**Computed mean nearest-neighbour distance and band gap of crystals of space group Pnma**

Calculations with PBEsol, run in VASP, gave the mean nearest-neighbour distance and band gap of 8 crystals of space group Pnma, which are listed in the table.

| crystal | mean nearest-neighbour distance (Å) | band gap (eV) |
|---|---|---|
| SrCaSn | 3.2541 | 0.2 |
| KTaO3 | 2.0741 | 1.7 |
| TiIrSi | 2.4726 | 0.0 |
| CoB | 1.9525 | 0.0 |
| ZnIn2O4 | 2.0022 | 0.7 |
| ThGa | 2.8395 | 0.0 |
| GaIr | 2.5572 | 0.0 |
| LuCrO3 | 2.0044 | 1.1 |

Within this set, knowing the mean nearest-neighbour distance of a crystal said little about its band gap. The 3 crystals that contain oxygen had a mean band gap of 1.2 eV, against 0.0 eV for the remaining crystals.